Calculated with r2SCAN in the unnamed plane-wave code, the maximum atomic spin moment and change in volume per atom of 7 phosphorus-doped crystals are set out below.

```
crystal,crystal structure,defect,max. spin moment of an atom (μB),change in volume (%)
MgBe4Se4S,Imm2,"P-doped, cell of 50 atoms",0.268,0.3
Ga4GeO8,C2/m,"P-doped, cell of 39 atoms",0.442,2.2
Zn4SiSnO8,F-43m,"P-doped, cell of 56 atoms",0.264,2.6
ZnO,zinc blende,"P-doped, cell of 32 atoms",0.277,3.5
CuScO2,P6_3/mmc,"P-doped, cell of 32 atoms",0.216,3.8
TaGaO4,P2/c,"P-doped, cell of 24 atoms",0.144,5.9
KBe2BO3F2,R32,"P-doped, cell of 36 atoms",0.214,9.2
```

The maximum atomic spin moments and changes in volume per atom broadly run in opposite directions: crystals with a larger maximum atomic spin moment mostly show a smaller change in volume per atom. Compare P-doped Ga4GeO8 with P-doped MgBe4Se4S: the maximum atomic spin moment is 0.442 μB for P-doped Ga4GeO8 and 0.268 μB for P-doped MgBe4Se4S, so larger for P-doped Ga4GeO8, whereas the change in volume per atom of P-doped Ga4GeO8, 2.2 %, is larger than that of P-doped MgBe4Se4S, 0.3 %. The maximum atomic spin moment of P-doped CuScO2, 0.216 μB, is close to that of P-doped KBe2BO3F2, 0.214 μB. Their changes in volume per atom, however, are 3.8 % and 9.2 %. The values of maximum atomic spin moment span the interval between P-doped TaGaO4, with 0.144 μB, and P-doped Ga4GeO8, with 0.442 μB.